Using VASP at the PBE level, the volume per atom and density were obtained for 14 crystals that contain silver. They are listed below. These results say nothing about whether every crystal listed can actually be made. Some of them exist only on paper.

| crystal | structure | volume per atom (Å³) | density (g/cm³) |
|---|---|---|---|
| KAgBr2 | P-3m1 | 30.5 | 4.2 |
| Cs2AlAgI6 | P4/mmm | 41.6 | 4.6 |
| AlAgSeO | R3m | 19.5 | 4.9 |
| Ga2Ag2TeS3 | C2 | 24.2 | 5.0 |
| Li4CuAgSb2 | R3m | 17.2 | 5.4 |
| Ca2AgAuP2 | P-6m2 | 21.2 | 5.8 |
| Ag4SO | P-43m | 22.2 | 6.0 |
| NiAgSn2 | P-3m1 | 20.5 | 8.2 |
| In4AgPt | P4/mmm | 24.6 | 8.6 |
| CoAgRu2 | P6/mmm | 16.9 | 9.0 |
| NbAg | CsCl type | 18.1 | 9.2 |
| Ag2AuAs | Cmcm | 21.0 | 9.6 |
| Al6Co2AgIr3 | P-3m1 | 13.6 | 9.8 |
| Cu2AgAuPd2Sn2 | Pm | 16.9 | 10.8 |

Crystals with a larger volume per atom mostly have a lower density. In4AgPt and AlAgSeO go against this: In4AgPt has the larger volume per atom (24.6 Å³ against 19.5 Å³), yet its density is higher (8.6 g/cm³ against 4.9 g/cm³). Density is mass per volume, and here the mass decides it: an average of 127.04 u per atom in In4AgPt against 57.46 u in AlAgSeO. Hence In4AgPt is denser despite its larger volume per atom. The largest volume per atom belongs to Cs2AlAgI6 (41.6 Å³) and the smallest to Al6Co2AgIr3 (13.6 Å³). Compare Li4CuAgSb2 and CoAgRu2: the volume per atom is 17.2 Å³ and 16.9 Å³, practically the same, but the density is 5.4 g/cm³ and 9.0 g/cm³.